# Table of crystals of three elements with Young's modulus and elastic constant C11

The table lists Young's modulus and elastic constant C11 for 9 crystals of three elements. We compute all values with SevenNet-l3i5+D3(BJ) in SevenNet.

```
crystal      structure  Young's modulus (GPa)  C11 (GPa)
Ga4TeSe3          P3m1                   30.4      63.22
SiGeS4           P-4m2                   40.0     135.51
MgZnSe2           P3m1                   41.2      73.41
ScPdAs    half-Heusler                   46.8     138.27
GaInAs2           P3m1                   63.7      87.78
Sr2NF             R-3m                   82.8     104.51
NbRhGe    half-Heusler                   94.0     214.39
ZrSi4C5            R3m                  119.4     334.43
Ge5SnN8            I-4                  211.1     240.36
```

The table shows the Young's modulus mostly following the elastic constant C11: higher elastic constant C11, higher Young's modulus. SiGeS4 and GaInAs2 do not fit the tendency. With the higher elastic constant C11 (135.51 GPa against 87.78 GPa), SiGeS4 still has the lower Young's modulus (40.0 GPa against 63.7 GPa). The elastic constant C11 is highest for ZrSi4C5 (334.43 GPa) and lowest for Ga4TeSe3 (63.22 GPa).